Mean nearest-neighbour distance, effective electron mass and band gap across crystals that contain hafnium

We calculate the mean nearest-neighbour distance, effective electron mass and band gap of 6 crystals that contain hafnium with rev-vdW-DF2 in VASP and collect the values in the table below.

```
crystal     structure  mean nearest-neighbour distance (Å)  electron mass (mₑ)  band gap (eV)
HfSn4Se10       P-3m1                                 2.73                0.39           0.35
Hf4SeS7          P3m1                                 2.55                0.60           0.48
Hf2SnS6          C2/m                                 2.53                0.59           0.59
HfPt2SnS8        P2/m                                 2.44                0.46           0.70
ZrHfS4           P3m1                                 2.55                0.66           0.88
ZrHfMo4O16       C2/m                                 1.80                1.03           2.98
```

A larger band gap tends to go with a larger effective electron mass. Compare HfPt2SnS8 with Hf4SeS7: HfPt2SnS8 has the larger band gap (0.70 eV versus 0.48 eV) but the smaller effective electron mass (0.46 mₑ versus 0.60 mₑ).